# Worked example: band gap, formation energy, density and volume per atom of crystals that contain zirconium

Here are 11 crystals that contain zirconium together with their band gap, formation energy, density and volume per atom. These values are calculated, not measured: the method is r2SCAN+D3(BJ), and the program is the unnamed code.

| crystal | structure | band gap (eV) | formation energy (eV/atom) | density (g/cm³) | volume per atom (Å³) |
|---|---|---|---|---|---|
| Zr2HfWO8 | P-4m2 | 0.000 | −3.193 | 8.66 | 10.7 |
| Zr3CN2 | C2/m | 0.000 | −1.756 | 7.08 | 12.3 |
| ZrTiSi2 | Pmn2_1 | 0.000 | −0.922 | 5.08 | 15.9 |
| Zr3TiAl3Ga | Pm | 0.000 | −0.492 | 5.44 | 18.0 |
| LiZrTa | P6_3/mmc | 0.000 | 0.386 | 8.71 | 17.7 |
| ZrHf3Te5Se3 | Cm | 0.000 | −1.200 | 7.15 | 29.1 |
| ZrHfGa2P4F2 | Imm2 | 0.154 | −1.136 | 5.03 | 18.8 |
| ZrSn2SeS5 | P3m1 | 1.003 | −0.995 | 4.47 | 23.4 |
| ScZrTaO6 | P4_2nm | 3.853 | −3.560 | 6.30 | 12.1 |
| ZrHfSiGeO8 | I-4 | 4.926 | −3.133 | 6.88 | 10.0 |
| Zr2SiGeO8 | I-4m2 | 5.276 | −3.132 | 5.04 | 11.3 |

Comparing the columns, crystals with a higher formation energy mostly have a larger volume per atom as well. An exception appears with LiZrTa and ZrHf3Te5Se3. Although LiZrTa has the higher formation energy (0.386 eV/atom against −1.200 eV/atom), its volume per atom of 17.7 Å³ is smaller than the 29.1 Å³ of ZrHf3Te5Se3. Of all the crystals listed, ZrHf3Te5Se3 has the largest volume per atom, 29.1 Å³, while ZrHfSiGeO8 has the smallest, 10.0 Å³.